Consider the following 15 crystals of space group Pmmm. Their net spin moments per atom were calculated using FLEUR MaX-R8.1 at the WC level, and the results are given in the table. Before these calculations were made, each structure was relaxed using PBEsol. The mean atomic mass column is obtained from the formula alone, not from the computed results.

| crystal | mean atomic mass (u) | net moment per atom (μB) |
|---|---|---|
| Zr2MnMoB8 | 35 | 0.261 |
| AlCoNiPt | 85 | 0.418 |
| CoNi2Pt | 93 | 0.834 |
| MnNi2Pt | 92 | 0.947 |
| MnFeCoNi | 57 | 1.011 |
| MnCoNiPt | 92 | 1.099 |
| Co2PdPt | 105 | 1.103 |
| MnFeNi2 | 57 | 1.200 |
| FeCoPtRh | 103 | 1.293 |
| Fe3Ni4Pt | 75 | 1.362 |
| FeCoNiPd | 70 | 1.377 |
| MnFe3Ni5Pt3 | 92 | 1.380 |
| Fe3Co3Ni2 | 58 | 1.675 |
| Fe3Co3Pt2 | 92 | 1.696 |
| Fe2CoPt | 91 | 1.784 |

No crystal in the table exceeds the net spin moment per atom of Fe2CoPt, which is 1.784 μB, and none falls below that of Zr2MnMoB8, which is 0.261 μB. Setting the net spin moment per atom against the mean atomic mass, we find no consistent pattern in these crystals. Of the crystals listed, 9 contain iron. Their mean net spin moment per atom is 1.420 μB, against 0.777 μB for the others. With net spin moments per atom of 1.675 μB and 1.696 μB, Fe3Co3Ni2 and Fe3Co3Pt2 are close in net spin moment per atom. Their mean atomic masses, however, are 58 u and 92 u respectively.